Table of band gap and electron affinity for films with (11-20) faces

Listed below are 8 films with (11-20) faces with their band gap and electron affinity. The values were calculated in SIESTA 5.4.2 at the LDA level. Structural relaxation had been done beforehand with PBE.

| crystal | crystal structure | film | band gap (eV) | electron affinity (eV) |
|---|---|---|---|---|
| Ga5SbAs2P2(11-20) | R3m | 6.1 Å | 0.339 | 4.88 |
| GaInBAs3(11-20) | P3m1 | 5.9 Å | 0.152 | 4.79 |
| Al2GaAsP2(11-20) | P3m1 | 7.9 Å | 1.208 | 4.34 |
| Si3Sn(11-20) | P3m1 | 6.1 Å, H-capped | 1.924 | 3.26 |
| SiGe(11-20) | P3m1 | 4.0 Å, H-capped | 2.056 | 3.05 |
| ScGaN2(11-20) | P3m1 | 5.1 Å | 1.423 | 2.97 |
| ScAlN2(11-20) | P3m1 | 8.3 Å | 2.226 | 2.18 |
| Sr2H3I(11-20) | P-3m1 | 8.5 Å | 2.506 | 1.23 |

- The calculated electron affinity was largest for Ga5SbAs2P2(11-20) (4.88 eV) and smallest for Sr2H3I(11-20) (1.23 eV).
- Crystals with a larger band gap mostly had a smaller electron affinity.
- The tendency did not hold for Ga5SbAs2P2(11-20) and GaInBAs3(11-20). Ga5SbAs2P2(11-20) had a band gap of 0.339 eV and an electron affinity of 4.88 eV, while GaInBAs3(11-20) had 0.152 eV and 4.79 eV, so the larger band gap came with the larger electron affinity.
- Averaged over the 3 crystals that contain arsenic, the electron affinity was 4.67 eV. For the rest it was 2.54 eV.